Using PBEsol in GPAW 26.7.0, we calculated the volume per atom and formation energy of 20 crystals that contain selenium, and the results are collected in the table below. The mean atomic mass in the table is not a calculated result, but follows directly from each formula.

| crystal | structure | mean atomic mass (u) | volume per atom (Å³) | formation energy (eV/atom) |
|---|---|---|---|---|
| Au2HgSnSe3S | Cm | 122.78 | 25.9 | -0.1224 |
| SnPb2SeS2 | I4/mmm | 112.70 | 25.8 | -0.5130 |
| ScTaPb2Se6 | Fm-3m | 111.41 | 25.9 | -0.5594 |
| VTl3Se2S2 | Fmm2 | 110.77 | 26.8 | -0.5267 |
| AlInTl2Se4 | I-42m | 108.31 | 26.1 | -0.5910 |
| Ta3SbSe10 | P4mm | 103.88 | 42.8 | -0.0573 |
| Zn3HgTe2Se2 | Pmm2 | 101.23 | 26.5 | -0.4209 |
| BeCd2PbSe4 | Pmm2 | 94.61 | 26.3 | -0.5070 |
| In5AgSe8 | F-43m | 93.84 | 26.0 | -0.4634 |
| CuAgSnSe3 | Cm | 87.84 | 24.8 | -0.2258 |
| Fe4Te3Se | P-6m2 | 85.64 | 16.7 | -0.0206 |
| Cd2SeS | P4/mmm | 83.96 | 20.9 | -0.4968 |
| PtSnSeS3 | Ima2 | 81.49 | 22.6 | -0.4288 |
| Zn3CdSe4 | P-43m | 78.05 | 23.7 | -0.6315 |
| Ge4SnSe4S | C2/m | 75.72 | 21.9 | -0.2795 |
| Ga5CuSe8 | P-42m | 74.57 | 23.4 | -0.5367 |
| YAlSe3 | Imma | 70.56 | 22.9 | -1.2103 |
| Zn6TeSeS4 | R3 | 60.59 | 21.0 | -0.6953 |
| Ga2Cu2SeS3 | Pc | 55.21 | 19.3 | -0.5719 |
| Cu6SeS5 | Cm | 51.71 | 16.8 | -0.2217 |

For volume per atom, Ta3SbSe10 sits at the upper end of the table with 42.8 Å³ and Fe4Te3Se at the lower end with 16.7 Å³. A higher mean atomic mass tends to go with a larger volume per atom in this table. The comparison of Fe4Te3Se with YAlSe3 goes against the trend. With 85.64 u to 70.56 u, Fe4Te3Se has the higher mean atomic mass, but with 16.7 Å³ to 22.9 Å³, its volume per atom is the smaller of the two.